# Calculated electron affinity, ionisation energy, mean nearest-neighbour distance and band gap of films that contain phosphorus

We calculate the electron affinity, ionisation energy, mean nearest-neighbour distance and band gap of 9 films that contain phosphorus with LDA in CP2K, and the following table reports the results.

```
crystal	crystal structure	film	electron affinity (eV)	ionisation energy (eV)	mean nearest-neighbour distance (Å)	band gap (eV)
ZnAlPS(11-20)	–	13 Å, P at the surface	4.224	5.926	2.29	1.70
AlP(10-10)	wurtzite	16.7 Å	4.058	5.783	2.32	1.73
GaP(110)	zinc blende	5.8 Å	5.257	5.509	2.32	0.25
Al2PN(11-20)	P3m1	5.2 Å	4.087	5.490	1.95	1.40
Al2GaAs2P(010)	Imm2	11.9 Å	4.251	5.288	2.37	1.04
GaIn2P3(010)	Imm2	6.1 Å	4.741	5.194	2.43	0.45
Zn2Ge2As3P(110)	–	8 Å, P at the surface	4.681	5.135	2.34	0.45
GaInP2(11-20)	R3m	4.0 Å	4.503	5.056	2.28	0.55
In3SbAsP(100)	Imm2	4.3 Å	3.932	4.899	2.56	0.97
```

For the band gap, AlP(10-10) marks the upper end of the table at 1.73 eV, and GaP(110) marks the lower end at 0.25 eV. On the whole, the band gap falls as the electron affinity rises, although the trend admits exceptions. Compare ZnAlPS(11-20) with In3SbAsP(100). The electron affinity of ZnAlPS(11-20) is larger (4.224 eV against 3.932 eV), while its band gap is larger (1.70 eV against 0.97 eV). For ZnAlPS(11-20) the electron affinity is 4.224 eV, for Al2GaAs2P(010) it is 4.251 eV, almost the same. The band gap, in contrast, differs clearly: 1.70 eV and 1.04 eV.